**Calculated surface energy and mean nearest-neighbour distance of films with (11-20) faces that contain fluorine**

The table below lists surface energy and mean nearest-neighbour distance for 8 films with (11-20) faces that contain fluorine, all calculated with PET-MAD-S 1.6+D3(BJ) in UPET.

| crystal | crystal structure | film | surface energy (J/m²) | mean nearest-neighbour distance (Å) |
|---|---|---|---|---|
| Sr2CaF6(11-20) | P-3m1 | 5.9 Å | 0.787 | 2.3594 |
| BaCaF4(11-20) | R-3m | 6.2 Å | 0.609 | 2.3562 |
| RbLaF4(11-20) | R-3m | 6.2 Å | 0.611 | 2.3918 |
| SrPbF4(11-20) | R-3m | 8.4 Å | 0.560 | 2.3862 |
| CsRbTiF6(11-20) | P3m1 | 12.1 Å | 0.441 | 2.0879 |
| CsLaNF(11-20) | R3m | 7.7 Å | 0.763 | 2.4651 |
| CsRbSnF6(11-20) | P3m1 | 9.3 Å | 0.447 | 2.1721 |
| KAsF6(11-20) | R-3 | 7.4 Å | 0.204 | 1.8664 |

Of the crystals listed, Sr2CaF6(11-20) has the highest surface energy, 0.787 J/m², and KAsF6(11-20) the lowest, 0.204 J/m². The surface energy and the mean nearest-neighbour distance mostly rise together in this table. Sr2CaF6(11-20) runs against this tendency: its surface energy of 0.787 J/m² is higher than that of RbLaF4(11-20) (0.611 J/m²), yet its mean nearest-neighbour distance, 2.3594 Å, is smaller than the 2.3918 Å of RbLaF4(11-20).